The table lists the elastic constant C44, elastic constant C33 and Poisson's ratio of 10 crystals that contain nitrogen, calculated with PBEsol in the unnamed plane-wave code.

```
crystal    structure  C44 (GPa)  C33 (GPa)  Poisson's ratio
CaHfN2      I4_1/amd       43.8        343            0.289
SiBPN4            R3       36.6        357            0.320
TaGaN2          P3m1       40.1        410            0.344
Cr2N           P-31m      183.2        447            0.286
Zr2VCN2         P3m1      195.4        452            0.240
Sc5AlN6        P-3m1      152.9        460            0.207
ZrSi5N8         R-3m      171.1        498            0.216
ZrNbV2N4      P4/mmm      107.0        607            0.267
Al2GaB3N6       P3m1      114.0        664            0.266
CrMoCN         P-6m2      273.2        872            0.217
```

Crystals with a higher Poisson's ratio tend to have a lower elastic constant C44. For Zr2VCN2 and Sc5AlN6 the trend does not hold: Zr2VCN2 has the higher Poisson's ratio (0.240, 0.207 for Sc5AlN6), and its elastic constant C44 of 195.4 GPa is higher than the 152.9 GPa of Sc5AlN6.